The table holds calculated maximum zone-centre phonon frequency without LO shift and mean nearest-neighbour distance. It covers 11 crystals with the rock-salt structure. The method is MACE-MPA-0, and the program is MACE. The mean atomic mass is derived from the formula, not from the calculations.

| crystal | max. phonon at Γ, no LO shift (cm⁻¹) | mean atomic mass (u) | mean nearest-neighbour distance (Å) |
|---|---|---|---|
| VH | 953.1 | 26 | 1.991 |
| KCl | 124.8 | 37 | 3.198 |
| NiO | 272.3 | 37 | 2.125 |
| CaSe | 157.1 | 60 | 2.987 |
| YS | 240.0 | 60 | 2.770 |
| SrSe | 128.3 | 83 | 3.150 |
| TmP | 233.8 | 100 | 2.791 |
| CsBr | 72.4 | 106 | 3.669 |
| BaSe | 105.6 | 108 | 3.335 |
| HfGe | 162.1 | 126 | 2.709 |
| YbTe | 98.1 | 150 | 3.169 |

- The mean nearest-neighbour distance ranges from 1.991 Å for VH to 3.669 Å for CsBr.
- Where the mean nearest-neighbour distance is larger, the maximum zone-centre phonon frequency without LO shift is usually lower.
- Compare KCl with YbTe. The mean nearest-neighbour distance of KCl, 3.198 Å, is larger than the 3.169 Å of YbTe. The maximum zone-centre phonon frequency without LO shift of KCl, 124.8 cm⁻¹, is higher than the 98.1 cm⁻¹ of YbTe. This goes against the tendency.
- In CaSe 2.987 Å, SrSe 3.150 Å, BaSe 3.335 Å, one element goes down its group of the periodic table. The mean nearest-neighbour distance increases steadily along the series.